This table contains 7 point defects in crystals that contain antimony. Their defect formation energy and maximum gap near the Fermi level were computed in GPAW 26.7.0 with PBE.

```
crystal     crystal structure                                                                       defect  defect formation energy (eV)  max. gap near the Fermi level (eV)
AlGa2Sb2As               Imm2                           As-on-Ga antisite (next to 4 Sb), cell of 30 atoms                           1.4                                 0.3
KSbP2S7                    C2                                                  P vacancy, cell of 32 atoms                           1.9                                 1.1
Al3In2Sb5                 R3m                            In-on-Al antisite (site 1 of 3), cell of 30 atoms                           0.0                                 0.2
Al2SbP                  P-4m2                                            Cu interstitial, cell of 33 atoms                           1.5                                 0.4
GeSb2Te4                    –           Sb-on-Te antisite (next to 3 Ge and 3 Sb), sheet, cell of 28 atoms                           0.5                                 0.5
LiSbTe2                  R-3m  Li-on-Sb antisite, −1% biaxial strain in the (0001) plane, cell of 28 atoms                          -0.7                                 1.0
Ga4SbAs3                P-43m                                                 Sb vacancy, cell of 31 atoms                           2.7                                 0.3
```

The lowest defect formation energy was calculated for the Li-on-Sb antisite in LiSbTe2 and the highest for the Sb vacancy in Ga4SbAs3, with values of -0.7 eV and 2.7 eV respectively. The defect formation energy does not follow the maximum gap near the Fermi level in any clear way here. The energies listed are those of neutral defects, with the atoms added or removed taken from or given to the pure elements.